Comparison of bulk modulus and mean nearest-neighbour distance across crystals that contain cobalt

Listed below are 17 crystals that contain cobalt with their bulk modulus and mean nearest-neighbour distance. All values were computed with rigid-ion Morse using LAMMPS.

| crystal | structure | bulk modulus (GPa) | mean nearest-neighbour distance (Å) |
|---|---|---|---|
| CoNi5O6 | P-3m1 | 187.32 | 2.10 |
| LiAlCo2O4 | C2/m | 186.23 | 1.97 |
| Cr3FeCo2O8 | R-3m | 179.73 | 1.98 |
| CoSnO3 | R3c | 174.34 | 2.03 |
| Mg3ZnCoO5 | Imm2 | 170.73 | 2.11 |
| MgCo3O4 | P4/mmm | 161.50 | 2.12 |
| MgCo3O4 | C2/m | 161.46 | 2.12 |
| CoO | rock salt | 159.39 | 2.12 |
| ZrTiCo2O6 | R3 | 146.23 | 1.99 |
| Zn5CoO6 | Cm | 144.84 | 1.96 |
| Li2CoGeO4 | P2/m | 134.42 | 1.96 |
| MgCo3O4 | Cm | 117.23 | 1.98 |
| Mg5CoO6 | P3m1 | 116.52 | 1.98 |
| MgCoO2 | Ama2 | 106.66 | 1.96 |
| MgCo3O4 | Amm2 | 106.51 | 1.96 |
| Ca2ZnCoSi4O12 | C2 | 103.99 | 1.71 |
| SrCoGe2O6 | C2/c | 84.67 | 1.82 |

At the two ends of the range in bulk modulus stand CoNi5O6, with 187.32 GPa, and SrCoGe2O6, with 84.67 GPa. The bulk modulus and the mean nearest-neighbour distance broadly increase together across the table. LiAlCo2O4 and CoO depart from this. LiAlCo2O4 has the higher bulk modulus (186.23 GPa against 159.39 GPa), yet its mean nearest-neighbour distance is smaller (1.97 Å against 2.12 Å).